**Comparing surface energy, mean nearest-neighbour distance, density of states near the Fermi level and work function among films that contain aluminium**

In this example we consider 14 films that contain aluminium. For each of them the surface energy, mean nearest-neighbour distance, density of states near the Fermi level and work function were calculated at the PBEsol level using the unnamed code, and the results are collected in the following table.

```
crystal        crystal structure    film  surface energy (J/m²)  mean nearest-neighbour distance (Å)  DOS within 0.2 eV of the Fermi level (states/eV per atom)  work function (eV)
LaYAl6(11-20)              P-6m2  12.9 Å                  1.301                               2.8247                                                        0.5                3.68
MnAl2Co(110)              P4/mmm   7.9 Å                  2.336                               2.4366                                                        0.8                4.77
Al2CoAg(110)              P4/mmm   4.0 Å                  1.689                               2.5040                                                        0.7                4.60
Al4Ni3(001)                 C2/m  12.4 Å                  2.340                               2.4125                                                        0.5                4.80
NbAl3(100)                I4/mmm   5.8 Å                  2.202                               2.6932                                                        0.7                4.46
ThAlRh(10-10)              P-62m  18.4 Å                  1.663                               2.7351                                                        0.7                3.02
Ti4Al5Ag(110)             P4/mmm   6.0 Å                  1.751                               2.7440                                                        1.1                4.17
AlAg8(100)                I4/mmm   8.5 Å                  1.196                               2.7797                                                        0.3                4.40
MnAlCo2(110)             Heusler   6.0 Å                  2.721                               2.3911                                                        1.0                4.79
Al5Fe3(110)               P4/mmm  10.4 Å                  2.071                               2.4410                                                        0.6                4.61
Ti2AlO5(001)                Cmcm  14.5 Å                  1.564                               1.8600                                                        0.6                3.05
AlNiCu2(110)               F-43m   8.1 Å                  1.816                               2.4319                                                        0.4                4.86
Al2CoIr(110)             Heusler   4.1 Å                  2.428                               2.5143                                                        1.2                4.91
AlCo2Cu(001)                C2/c   4.1 Å                  1.829                               2.3960                                                        1.1                4.81
```

Among these crystals, the work function is largest for Al2CoIr(110) and smallest for ThAlRh(10-10), with values of 4.91 eV and 3.02 eV respectively. There is a general tendency for the surface energy to be higher where the work function is larger. Not every crystal fits this picture. For AlNiCu2(110) the work function is 4.86 eV, which is larger than the 4.77 eV of MnAl2Co(110), but for MnAl2Co(110) the surface energy is 2.336 J/m², and that of AlNiCu2(110), 1.816 J/m², is lower. Another exception is found when AlAg8(100) is compared with ThAlRh(10-10). The work function of AlAg8(100) is larger, at 4.40 eV compared with 3.02 eV for ThAlRh(10-10), but its surface energy of 1.196 J/m² is lower than the value of 1.663 J/m² for ThAlRh(10-10). For MnAlCo2(110) the work function is 4.79 eV and for AlNiCu2(110) it is 4.86 eV, almost the same value. The surface energy, on the other hand, is 2.721 J/m² for MnAlCo2(110) and 1.816 J/m² for AlNiCu2(110). Of the crystals in the table, 5 contain cobalt. Their mean work function is 4.78 eV, whereas the remaining crystals have a mean of 4.12 eV.